7 crystals of space group R3m were calculated with PBEsol in VASP 6.6.1. The table gives their static permittivity, refractive index and basal-plane lattice thermal conductivity at 300 K.

```
crystal,static relative permittivity,long-wavelength refractive index,basal-plane lattice thermal conductivity at 300 K (W/(m K))
MgAlInO4,8.9,1.908,27
ZnBeSe2,9.1,2.583,24
SiC,10.6,2.683,417
Al5As3P2,11.1,3.004,47
TiSiC2,20.0,3.645,130
ScAlIn2N4,34.5,2.943,7
YScIn2N4,43.9,3.149,8
```

As a rule, the entries with higher static permittivities also show higher refractive indices. Counterexample: ScAlIn2N4, static permittivity 34.5, refractive index 2.943, against Al5As3P2, static permittivity 11.1, refractive index 3.004. The static permittivity is higher for ScAlIn2N4, the refractive index lower. The refractive index ranges from 1.908 for MgAlInO4 to 3.645 for TiSiC2.